### Results for crystals of space group C222: density, mean nearest-neighbour distance and formation energy

Listed here are density, mean nearest-neighbour distance and formation energy for 10 crystals of space group C222. The values were obtained from calculations with PBEsol in VASP. The mean atomic mass is not a calculated result. It follows directly from the chemical formula. It is not shown by these calculations whether all of the crystals can be made. Some are known only on paper.

| crystal | density (g/cm³) | mean atomic mass (u) | mean nearest-neighbour distance (Å) | formation energy (eV/atom) |
|---|---|---|---|---|
| MgBe2H6 | 0.935 | 5.4 | 1.464 | -0.0406 |
| Al5InP6 | 2.845 | 36.3 | 2.382 | -0.5084 |
| Si4GeSn | 3.723 | 50.6 | 2.417 | 0.0856 |
| ZrTiV2O8 | 4.375 | 30.7 | 1.917 | -2.8309 |
| ZrTi3Si8 | 4.399 | 38.3 | 2.557 | -0.6434 |
| Y2Sc5GaN8 | 5.108 | 36.5 | 2.241 | -1.7019 |
| HfV2MoO8 | 5.832 | 42.0 | 1.941 | -2.5338 |
| Nb3MoO8 | 6.086 | 41.9 | 1.984 | -2.4934 |
| TiAl8Au3 | 6.812 | 71.2 | 2.689 | -0.1679 |
| In8AgAu | 8.353 | 122.3 | 2.833 | -0.0602 |

At the top of the range in mean nearest-neighbour distance stands In8AgAu with 2.833 Å. At the bottom stands MgBe2H6 with 1.464 Å. Crystals with a larger mean nearest-neighbour distance mostly have a higher mean atomic mass as well. Not all crystals follow this pattern. For Al5InP6, the mean nearest-neighbour distance is 2.382 Å and thus larger than the 1.941 Å of HfV2MoO8, while the mean atomic mass of Al5InP6 (36.3 u) is lower than that of HfV2MoO8 (42.0 u).